**Crystals that contain boron, density and formation energy from calculation**

Listed are 11 crystals that contain boron with their density and formation energy, as calculated with PBEsol in VASP.

| crystal | structure | density (g/cm³) | formation energy (eV/atom) |
|---|---|---|---|
| WB2 | R-3m | 12.54 | -0.3831 |
| Al3Ga2BN6 | P31m | 4.43 | -1.1099 |
| AlIn4BP6 | P3m1 | 4.25 | -0.0624 |
| Ga3InB2N6 | P3m1 | 5.86 | -0.3298 |
| GeB4 | Cm | 3.90 | 0.2277 |
| Al2GaBSb4 | Pmm2 | 4.95 | 0.1290 |
| HgSiB2C | Pmn2_1 | 6.46 | 0.4308 |
| ScGaBN3 | P3m1 | 4.44 | -0.7296 |
| In4B4Bi5As3 | Pmm2 | 7.35 | 0.4595 |
| CoNiB | Aem2 | 8.47 | -0.3082 |
| ZnB12C2 | R-3m | 3.16 | 0.0353 |

The table shows no clear relation between density and formation energy.

Such calculations leave open whether every one of these crystals can be made, and some are known only on paper.